### Computed longitudinal speed of sound, Young's modulus, elastic constant C13 and elastic constant C44 for a set of crystals of four elements

Here you find 17 crystals of four elements with their longitudinal speed of sound, Young's modulus, elastic constant C13 and elastic constant C44, each calculated with MACE-MPA-0 in MACE.

| crystal | structure | longitudinal speed of sound (km/s) | Young's modulus (GPa) | C13 (GPa) | C44 (GPa) |
|---|---|---|---|---|---|
| RbKSn2O3 | R-3m | 3.269 | 38.4 | 3.89 | 9.8 |
| BaAu2SnO4 | P-3m1 | 3.158 | 45.6 | 49.19 | 11.9 |
| Sc2AlGaP4 | P3m1 | 5.884 | 56.9 | 51.25 | 14.3 |
| HfMnCu2S4 | I-42m | 4.378 | 49.9 | 62.95 | 21.7 |
| GaIn2As2P | P3m1 | 4.286 | 65.4 | 34.28 | 21.9 |
| Al2Ga3Sb3As2 | R3m | 4.330 | 67.9 | 29.71 | 23.3 |
| Gd4BiSbO4 | P4/mmm | 3.783 | 85.7 | 42.93 | 26.9 |
| InCu9SnSb | P4mm | 4.111 | 87.3 | 87.38 | 32.7 |
| Mn2CoCuGe2 | P-6m2 | 4.910 | 140.9 | 55.33 | 40.3 |
| Ti3CoRuMo | P4mm | 5.844 | 165.4 | 111.17 | 45.5 |
| TaNbCN | P4/mmm | 6.568 | 302.7 | 191.57 | 63.3 |
| BaSn2PbO6 | P4/mmm | 5.555 | 198.8 | 82.46 | 77.5 |
| Zr3Al2MoN2 | P3m1 | 6.218 | 180.6 | 104.60 | 81.5 |
| Sc2GaIn2N5 | R3m | 6.800 | 239.4 | 84.65 | 83.6 |
| KGdCo2O6 | P4/mmm | 6.136 | 169.1 | 123.88 | 86.0 |
| MnFeNi5Pd | P4/mmm | 5.876 | 238.6 | 141.06 | 123.3 |
| ZrHfCN | P4/mmm | 7.276 | 460.1 | 126.34 | 165.4 |

ZrHfCN has the highest Young's modulus in the table, 460.1 GPa, and RbKSn2O3 has the lowest, 38.4 GPa. Sort the table by elastic constant C44, and the Young's modulus mostly increases along with it. Compare KGdCo2O6 and TaNbCN: the elastic constant C44 is 86.0 GPa for KGdCo2O6 and 63.3 GPa for TaNbCN, while the Young's modulus is 169.1 GPa and 302.7 GPa. So KGdCo2O6 has the higher elastic constant C44 but a lower Young's modulus.